Defect formation energy and maximum gap near the Fermi level of oxygen vacancies in crystals that contain oxygen

Each row gives one of 9 oxygen vacancies in crystals that contain oxygen, with the defect formation energy and maximum gap near the Fermi level calculated with PBEsol in Quantum ESPRESSO 7.5.

```json
[
  {"crystal": "Mg2ZrO4", "crystal structure": "Imma", "defect": "O vacancy (next to 2 Mg and 2 Zr), cell of 27 atoms", "defect formation energy (eV)": 6.71, "max. gap near the Fermi level (eV)": 2.13},
  {"crystal": "Li2MnSiO4", "crystal structure": "I-42m", "defect": "O vacancy (site 2 of 2), cell of 31 atoms", "defect formation energy (eV)": 5.67, "max. gap near the Fermi level (eV)": 1.49},
  {"crystal": "Mg5ZnO6", "crystal structure": "Cmmm", "defect": "O vacancy (site 3 of 4), cell of 23 atoms", "defect formation energy (eV)": 5.61, "max. gap near the Fermi level (eV)": 1.53},
  {"crystal": "HfTi2GeO8", "crystal structure": "Cmm2", "defect": "O vacancy (site 2 of 4), cell of 23 atoms", "defect formation energy (eV)": 5.59, "max. gap near the Fermi level (eV)": 1.49},
  {"crystal": "MgZn4O5", "crystal structure": "R3m", "defect": "O vacancy (site 4 of 5), cell of 29 atoms", "defect formation energy (eV)": 5.36, "max. gap near the Fermi level (eV)": 0.63},
  {"crystal": "HfGeO4", "crystal structure": "Cmmm", "defect": "O vacancy (next to 1 Ge and 2 Hf), −0.8% biaxial strain in the (010) plane, cell of 23 atoms", "defect formation energy (eV)": 5.26, "max. gap near the Fermi level (eV)": 1.75},
  {"crystal": "Hf2TiSnO8", "crystal structure": "Immm", "defect": "O vacancy (next to 2 Hf and 1 Sn), cell of 23 atoms", "defect formation energy (eV)": 4.68, "max. gap near the Fermi level (eV)": 0.97},
  {"crystal": "AlInCu2O4", "crystal structure": "R-3m", "defect": "O vacancy (next to 1 Cu), cell of 31 atoms", "defect formation energy (eV)": 3.76, "max. gap near the Fermi level (eV)": 1.39},
  {"crystal": "LaAs3O9", "crystal structure": "C222_1", "defect": "O vacancy (site 5 of 5), cell of 25 atoms", "defect formation energy (eV)": 1.14, "max. gap near the Fermi level (eV)": 2.95}
]
```

No clear link between the defect formation energy and the maximum gap near the Fermi level appears in these data.